Calculations with r2SCAN in VASP 6.6.1 provided the outward shift of the neighbours and maximum gap near the Fermi level of the 10 point defects in crystals that contain gallium listed here.

```
crystal     crystal structure                                              defect  mean outward shift of neighbours (Å)  max. gap near the Fermi level (eV)
Zn2AlGa3O8               R-3m                 Zn-on-Ga antisite, cell of 28 atoms                                 0.049                                 3.0
GaBN2                    P3m1  N vacancy (next to 3 B and 1 Ga), cell of 35 atoms                                 0.118                                 2.5
GaAlN2                     Cm           N vacancy (site 3 of 6), cell of 35 atoms                                -0.039                                 2.1
Al2Ga4InN7                R3m   Ga-on-Al antisite (site 1 of 2), cell of 42 atoms                                 0.054                                 1.4
Ga2Se3                     Cc          Ga vacancy (site 2 of 2), cell of 29 atoms                                -0.297                                 1.2
Al2GaSb2As               Imm2                 Ga-on-As antisite, cell of 30 atoms                                -0.005                                 0.9
Al3Ga2Sb5                 R3m   Ga-on-Al antisite (site 1 of 3), cell of 30 atoms                                -0.011                                 0.8
Al5GaAs6                   Cm          As vacancy (site 4 of 6), cell of 35 atoms                                -0.140                                 0.7
GaAlSb2                    Pm          Ga vacancy (site 1 of 3), cell of 23 atoms                                -0.161                                 0.5
AlGaIn2As4                R3m          In vacancy (site 2 of 2), cell of 31 atoms                                -0.248                                 0.3
```

The Zn-on-Ga antisite in Zn2AlGa3O8 shows the largest maximum gap near the Fermi level in the table, 3.0 eV, while the In vacancy in AlGaIn2As4 shows the smallest, 0.3 eV. As a tendency, the maximum gap near the Fermi level is larger for the crystals with a larger outward shift of the neighbours.

The As vacancy in Al5GaAs6 does not follow this tendency: its outward shift of the neighbours is larger than that of the Ga vacancy in Ga2Se3 (-0.140 Å compared with -0.297 Å), yet its maximum gap near the Fermi level is smaller (0.7 eV compared with 1.2 eV). The same holds for the Ga-on-As antisite in Al2GaSb2As relative to the N vacancy in GaAlN2: the outward shift of the neighbours is larger for the Ga-on-As antisite in Al2GaSb2As (-0.005 Å vs. -0.039 Å), whereas the maximum gap near the Fermi level is smaller (0.9 eV vs. 2.1 eV).